Results for crystals that contain hafnium: minimum direct gap and effective electron mass

Using the unnamed code with r2SCAN, we computed minimum direct gap and effective electron mass for 11 crystals that contain hafnium. The values follow. The geometries come from an earlier PBEsol relaxation. Mean atomic masses come directly from the formulas, not from the calculations.

```
crystal,structure,minimum direct gap (eV),mean atomic mass (u),electron mass (mₑ)
Hf2GeN4,Pm,1.74,69,0.415
BaCaHf2O6,P4/mmm,4.46,63,0.494
ZrHf3Se8,Amm2,0.61,105,0.473
Mg3ZrHf2O9,P4/mmm,1.81,44,0.298
SrSc2HfO6,Pmc2_1,4.60,45,1.371
Ba3SrZr2Hf2O12,I4mm,3.95,62,0.520
Sr2HfSnO6,I4/m,5.04,57,0.399
Zr2Hf2GeO10,R-3m,2.96,51,2.942
HfSi3Ge2N8,Pm,3.16,37,0.412
Zr2Hf2SnO10,R-3m,3.79,55,1.972
Ba2CaHf3O9,Cmmm,4.39,66,0.492
```

Zr2Hf2GeO10 shows the largest effective electron mass here (2.942 mₑ), while Mg3ZrHf2O9 shows the smallest (0.298 mₑ). In this set, the effective electron mass does not follow the minimum direct gap in any clear way.